## Volume per atom and elastic constant C44 in a set of crystals of three elements

The volume per atom and elastic constant C44 shown for the following 20 crystals of three elements were obtained by calculation, with SevenNet-l3i5 as the method and SevenNet 0.13.0 as the code.

```
crystal,volume per atom (Å³),C44 (GPa)
MgHfAs2 (I-42d),28.1,13.5
SrAlP (P4/nmm),26.6,10.8
Al2SbP (P-4m2),25.4,36.4
Zn5Cd3S8 (P3m1),22.4,16.6
In3CuAu2 (P-3m1),22.0,15.2
TiSiO4 (P6_3mc),21.0,21.2
Al2CuSe4 (spinel),21.0,30.8
Al3CuAg (P3m1),16.7,18.0
Al4NiRu (R-3m),16.0,19.8
Ta2Al3Pt (P6_3/mmc),15.7,46.1
FeRu2Pb (Heusler),15.5,52.9
Ca3HgO4 (P4/mmm),14.4,54.0
Ni2WSn (Heusler),14.2,67.8
ZnBi2O6 (P4_2/mnm),13.5,42.8
ZrCrN2 (P-6),11.0,16.9
GaNO4 (P3_221),10.7,31.5
Si3Ge3N8 (R3),10.7,103.6
HfTi4N5 (R-3m),10.0,153.0
SiGe5N8 (R-3m),10.0,137.0
V4CN3 (Pm-3m),8.8,29.4
```

On the whole, the volume per atom and the elastic constant C44 move in opposite directions: a larger volume per atom mostly goes with a lower elastic constant C44. For Al2SbP and ZrCrN2, the relation is reversed. The volume per atom of Al2SbP is larger (25.4 Å³ against 11.0 Å³), but its elastic constant C44 is higher (36.4 GPa against 16.9 GPa).